We calculated the defect formation energy, maximum shift of a host atom, outward shift of the neighbours and density of states near the Fermi level of 8 oxygen vacancies with PBE in VASP 6.6.1 and list the results below.

| crystal | crystal structure | defect | defect formation energy (eV) | max. shift of a host atom (Å) | mean outward shift of neighbours (Å) | DOS within 0.4 eV of the Fermi level (states/eV per atom) |
|---|---|---|---|---|---|---|
| KLiTi4O8 | F-43m | O vacancy (3-fold site), cell of 27 atoms | 4.29 | 0.571 | 0.243 | 0.514 |
| Ba3Ti2TaO9 | P4/mmm | O vacancy (site 2 of 4), cell of 29 atoms | 5.86 | 0.182 | 0.182 | 0.327 |
| Zr3O | P6_322 | O vacancy, cell of 23 atoms | 5.67 | 0.038 | 0.014 | 0.756 |
| LiInMo3O8 | P3m1 | O vacancy (next to 1 In, 1 Li and 2 Mo), cell of 25 atoms | 4.67 | 0.418 | −0.065 | 0.042 |
| Ir2RuWO8 | Cmmm | O vacancy (next to 2 Ir and 1 Ru), cell of 23 atoms | 3.43 | 0.112 | −0.070 | 0.447 |
| Ga2CO | P3m1 | O vacancy, cell of 35 atoms | 4.27 | 0.121 | −0.088 | 0.179 |
| Ru3WO8 | P2/m | O vacancy (site 2 of 4), cell of 23 atoms | 3.48 | 0.150 | −0.116 | 0.669 |
| CdFeO2 | R-3m | O vacancy, cell of 27 atoms | 2.51 | 0.281 | −0.273 | 0.475 |

The O vacancy in KLiTi4O8 has the largest outward shift of the neighbours in the table, at 0.243 Å, and the O vacancy in CdFeO2 the smallest, at −0.273 Å. Crystals with a higher defect formation energy tend to have a larger outward shift of the neighbours as well. The trend does not hold for the O vacancy in Zr3O relative to the O vacancy in KLiTi4O8. The defect formation energy is higher for the O vacancy in Zr3O (5.67 eV) than for the O vacancy in KLiTi4O8 (4.29 eV), while the outward shift of the neighbours is smaller for the O vacancy in Zr3O (0.014 Å) than for the O vacancy in KLiTi4O8 (0.243 Å). Although the defect formation energy is almost equal for the two crystals (4.29 eV for the O vacancy in KLiTi4O8, 4.27 eV for the O vacancy in Ga2CO), they differ clearly in outward shift of the neighbours (0.243 Å against −0.088 Å).

The defects carry no charge, and their energies assume exchange of atoms with the pure elements.